## Table of maximum shift of a host atom and defect formation energy for point defects in crystals that contain tin

Here we list maximum shift of a host atom and defect formation energy for 9 point defects in crystals that contain tin. The calculations used PBE and were run in VASP 6.6.1.

| crystal | crystal structure | defect | max. shift of a host atom (Å) | defect formation energy (eV) |
|---|---|---|---|---|
| HfSn3O8 | P2/m | Li interstitial, cell of 25 atoms | 0.2 | -0.98 |
| Si4Ge5Sn2C | Cm | Sn interstitial, cell of 25 atoms | 1.6 | 2.35 |
| CuAuSn2 | R3 | Cu vacancy (site 1 of 3), cell of 23 atoms | 0.1 | 0.23 |
| Si6SnPb | R3m | Pb vacancy, cell of 31 atoms | 1.4 | 1.15 |
| Si8Ge7Sn | R3m | Si vacancy (site 2 of 8), cell of 47 atoms | 0.4 | 0.49 |
| Mg14HfSn | Amm2 | O interstitial, cell of 33 atoms | 0.1 | -4.34 |
| Ti4AlMo2Sn | R-3m | Sn-on-Mo antisite, cell of 32 atoms | 0.1 | 0.10 |
| CdSnTeSe | R3m | Sn-on-Te antisite, cell of 28 atoms | 0.3 | 1.26 |
| Si2Ge3Sn | Imm2 | Si-on-Sn antisite, cell of 30 atoms | 0.2 | -0.24 |

For the 4 crystals that contain silicon, the maximum shift of a host atom averages 0.9 Å. For the remaining crystals it averages 0.2 Å. Sorting by maximum shift of a host atom roughly sorts by defect formation energy too. Crystals with a larger maximum shift of a host atom mostly have a higher defect formation energy. The Li interstitial in HfSn3O8 is an exception. Its maximum shift of a host atom is larger than that of the Cu vacancy in CuAuSn2 (0.2 Å against 0.1 Å). Yet its defect formation energy is lower: -0.98 eV against 0.23 eV. Only neutral defects are included. The energies assume exchange of atoms with the pure elements.